This entry collects 8 films with (11-20) faces. For each one I list the ionisation energy, band gap and electron affinity, calculated in VASP at the HSE06+D3(BJ) level. I used structures relaxed beforehand with PBE.

```
crystal,crystal structure,film,ionisation energy (eV),band gap (eV),electron affinity (eV)
LiCl(11-20),wurtzite,7.9 Å,8.609,7.15,1.460
CuCl(11-20),wurtzite,7.6 Å,6.299,3.12,3.181
Cd2SeS(11-20),P3m1,8.6 Å,6.586,2.62,3.971
Ga2SiTe(11-20),P3m1,8.3 Å,5.199,1.42,3.782
GaInSb2(11-20),P3m1,6.8 Å,5.290,1.10,4.190
Al2GaAsP2(11-20),P3m1,5.9 Å,5.923,1.09,4.829
Al4AsP3(11-20),R3m,5.9 Å,5.974,1.04,4.932
GdInN2(11-20),R-3m,3.5 Å,4.004,1.01,2.994
```

LiCl(11-20) has the highest ionisation energy in the table (8.609 eV), and GdInN2(11-20) has the lowest ionisation energy (4.004 eV). Crystals with a larger band gap mostly have a higher ionisation energy as well, though not in every case. One exception is Ga2SiTe(11-20): its band gap is larger than that of Al4AsP3(11-20) (1.42 eV against 1.04 eV), yet its ionisation energy is lower (5.199 eV against 5.974 eV).